Results for crystals of space group P1 that contain bromine: lattice parameter a, lattice parameter b and density

Listed here are lattice parameter a, lattice parameter b and density for 7 crystals of space group P1 that contain bromine. The values were obtained from calculations with PET-OMat-S+D3(BJ) in UPET 0.3.1.

<table>
<tr><th>crystal</th><th>a (Å)</th><th>b (Å)</th><th>density (g/cm³)</th></tr>
<tr><td>YTaBr7Cl</td><td>6.496</td><td>6.543</td><td>4.5</td></tr>
<tr><td>YTaBr2Cl6</td><td>6.328</td><td>6.368</td><td>3.6</td></tr>
<tr><td>Mg2Zn2Br3Cl5</td><td>6.360</td><td>7.304</td><td>3.5</td></tr>
<tr><td>Zr2Br5Cl3</td><td>6.374</td><td>6.494</td><td>3.7</td></tr>
<tr><td>Cs4ZrHfI7Br5</td><td>7.985</td><td>7.998</td><td>4.7</td></tr>
<tr><td>YTaBr5Cl3</td><td>6.473</td><td>6.499</td><td>4.1</td></tr>
<tr><td>TaNbBr5Cl3</td><td>6.964</td><td>7.019</td><td>4.7</td></tr>
</table>

At the top of the range in lattice parameter a stands Cs4ZrHfI7Br5 with 7.985 Å. At the bottom stands YTaBr2Cl6 with 6.328 Å. Where the density is higher, the lattice parameter a is usually larger too. An exception is seen for YTaBr2Cl6 and Mg2Zn2Br3Cl5: YTaBr2Cl6 has the higher density of the two (3.6 g/cm³ against 3.5 g/cm³), yet its lattice parameter a is smaller (6.328 Å against 6.360 Å).